## Crystals of space group I-4m2: longitudinal speed of sound and basal-plane lattice thermal conductivity at 300 K

The values in this table are calculated longitudinal speed of sound and basal-plane lattice thermal conductivity at 300 K for 6 crystals of space group I-4m2, obtained with PBEsol as implemented in VASP 6.6.1.

```
crystal     longitudinal speed of sound (km/s)  basal-plane lattice thermal conductivity at 300 K (W/(m K))
Al2GaSb2As                                4.73                                                        23.67
Ga3AsP2                                   5.64                                                        40.92
GaIn2AsP2                                 4.78                                                        21.41
Ga3As2P                                   5.23                                                        34.53
MgZn2Te3                                  3.73                                                        12.51
ZnCd2Te3                                  3.38                                                         5.32
```

The longitudinal speed of sound is highest for Ga3AsP2 (5.64 km/s) and lowest for ZnCd2Te3 (3.38 km/s). Crystals with a higher longitudinal speed of sound mostly have a higher basal-plane lattice thermal conductivity at 300 K as well. Compare GaIn2AsP2 and Al2GaSb2As: the longitudinal speed of sound is 4.78 km/s for GaIn2AsP2 and 4.73 km/s for Al2GaSb2As, while the basal-plane lattice thermal conductivity at 300 K is 21.41 W/(m K) and 23.67 W/(m K). So the crystal with the higher longitudinal speed of sound here has the lower basal-plane lattice thermal conductivity at 300 K. Averaged over the 3 crystals that contain phosphorus, the longitudinal speed of sound is 5.22 km/s. For the rest it is 3.95 km/s.